The following table gives calculated values for the ionisation energy, minimum direct gap and electron affinity of 16 films that contain indium. All values come from HSEsol calculations performed in VASP. The crystal structures used in these calculations had previously been relaxed with r2SCAN.

| crystal | crystal structure | film | ionisation energy (eV) | minimum direct gap (eV) | electron affinity (eV) |
|---|---|---|---|---|---|
| ScInO3(0001) | R-3 | 4.8 Å | 6.349 | 3.5 | 2.804 |
| InAgSe2(110) | I-42d | 8.6 Å | 6.337 | 1.9 | 4.407 |
| Al3In2P5(11-20) | R3m | 4.0 Å | 6.293 | 2.9 | 3.502 |
| ScIn2N3(100) | Cmc2_1 | 16.0 Å | 6.201 | 2.4 | 4.039 |
| InCuSe2(110) | I-42d | 6.1 Å | 5.915 | 1.9 | 4.356 |
| InN(10-10) | wurtzite | 9.2 Å | 5.775 | 1.0 | 4.801 |
| AlInAs2(11-20) | P3m1 | 8.3 Å | 5.742 | 2.1 | 3.630 |
| GaIn2AsP2(010) | Cc | 6.2 Å | 5.700 | 1.5 | 4.613 |
| AlIn2As3(100) | I-4m2 | 4.2 Å | 5.664 | 2.3 | 3.436 |
| Ga2In2SbAs3(010) | Cm | 4.2 Å | 5.590 | 2.2 | 3.491 |
| InAs(11-20) | wurtzite | 10.7 Å | 5.467 | 1.4 | 4.081 |
| ScAl2InN4(11-20) | P3m1 | 5.0 Å | 5.262 | 2.0 | 3.277 |
| Al4InSb4P(100) | I-4 | 9.6 Å | 5.247 | 1.0 | 4.367 |
| GaIn4As5(100) | I-4 | 14.2 Å | 5.010 | 1.4 | 3.709 |
| GaIn2Sb3(010) | Imm2 | 20.3 Å | 4.858 | 0.7 | 4.115 |
| YSc2InN4(100) | I4/mmm | 7.0 Å | 4.188 | 2.2 | 2.254 |

The extremes of the minimum direct gap in this set are ScInO3(0001), at 3.5 eV, and GaIn2Sb3(010), at 0.7 eV, the former being the largest and the latter the smallest. A larger minimum direct gap is usually accompanied by a smaller electron affinity in this table. An exception is ScIn2N3(100) compared with ScAl2InN4(11-20). Its minimum direct gap is larger: 2.4 eV versus 2.0 eV. Its electron affinity is larger: 4.039 eV versus 3.277 eV.